**Table: band gap, ionisation energy and electron affinity of films with (110) faces**

The table below gives the band gap, ionisation energy and electron affinity of 11 films with (110) faces, all calculated with LDA in Quantum ESPRESSO. Bear in mind that the structures were relaxed with a different method, PBEsol, before these runs.

```
crystal        crystal structure                    film  band gap (eV)  ionisation energy (eV)  electron affinity (eV)
ScAlN2(110)               P4/mmm                   4.3 Å           1.07                    3.81                     2.7
InP(110)             zinc blende                   4.2 Å           1.62                    5.54                     3.9
PbTe(110)              rock salt                   9.1 Å           0.77                    4.94                     4.2
Pb3TeSeS(110)               I4mm                   9.3 Å           0.62                    4.66                     4.0
CuCl(110)            zinc blende                  11.2 Å           1.48                    5.70                     4.2
HfO2(110)               I4_1/amd                   7.0 Å           3.37                    6.22                     2.8
HgS(110)             zinc blende                  16.6 Å           0.15                    5.70                     5.6
In2SbAs(110)                   –  9 Å, Sb at the surface           0.50                    4.61                     4.1
ZnS(110)                       –  10 Å, S at the surface           2.27                    6.22                     3.9
SiO2(110)                      –  12 Å, O at the surface           3.89                    8.27                     4.4
InAs(110)                      –  9 Å, As at the surface           0.74                    5.07                     4.3
```

Of all the crystals here, SiO2(110) has the highest ionisation energy (8.27 eV) and ScAlN2(110) the lowest (3.81 eV). The table suggests that the band gap tends to be larger in crystals whose ionisation energy is higher, at least as a rule. HgS(110) goes against this: its ionisation energy is higher than that of ScAlN2(110) (5.70 eV against 3.81 eV), yet its band gap is smaller (0.15 eV against 1.07 eV).